# Computed lattice parameter c, density and volume per atom for crystals of space group P6_3mc that contain iodine

Using GPAW with PBE+D3(BJ), the lattice parameter c, density and volume per atom were calculated for 6 crystals of space group P6_3mc that contain iodine, and the results are collected below.

| crystal | c (Å) | density (g/cm³) | volume per atom (Å³) |
|---|---|---|---|
| AgI | 14.64 | 6.2 | 31.189 |
| PbI2 | 14.01 | 6.1 | 41.905 |
| BiTeI | 13.70 | 6.9 | 37.114 |
| CdI2 | 13.64 | 5.7 | 35.401 |
| Ta3SeI7 | 13.46 | 7.6 | 30.119 |
| GaInBiI | 12.88 | 6.0 | 35.924 |

Comparing lattice parameter c with volume per atom across the table reveals no clear trend. In terms of lattice parameter c, AgI (14.64 Å) and GaInBiI (12.88 Å) mark the two ends of the range.